Band gaps of crystals of space group C2/m that contain gallium

For 14 crystals of space group C2/m that contain gallium, band gaps were calculated with PBE using SIESTA and are tabulated below. Structures were relaxed beforehand with PBEsol. The mean atomic mass is not calculated but follows from the formula.

| crystal | band gap (eV) | mean atomic mass (u) |
|---|---|---|
| ScGaO3 | 3.5 | 33 |
| Al5Ga | 0.0 | 34 |
| YAlGaN3 | 1.9 | 38 |
| La4GaCuO8 | 0.5 | 58 |
| ScAl6GaN8 | 2.6 | 24 |
| Sc6GaN7 | 0.2 | 31 |
| GaIn3N4 | 0.4 | 59 |
| LiLa4GaO8 | 2.8 | 54 |
| Ga2O3 | 2.2 | 37 |
| Sc3GaN4 | 0.6 | 33 |
| ScGaN2 | 1.2 | 36 |
| Y6ScGaN8 | 0.3 | 48 |
| Sc4GaN5 | 0.4 | 32 |
| Al6GaInN8 | 2.5 | 29 |

Here the mean atomic mass says little about the band gap. The band gap is largest for ScGaO3 (3.5 eV) and smallest for Al5Ga (0.0 eV).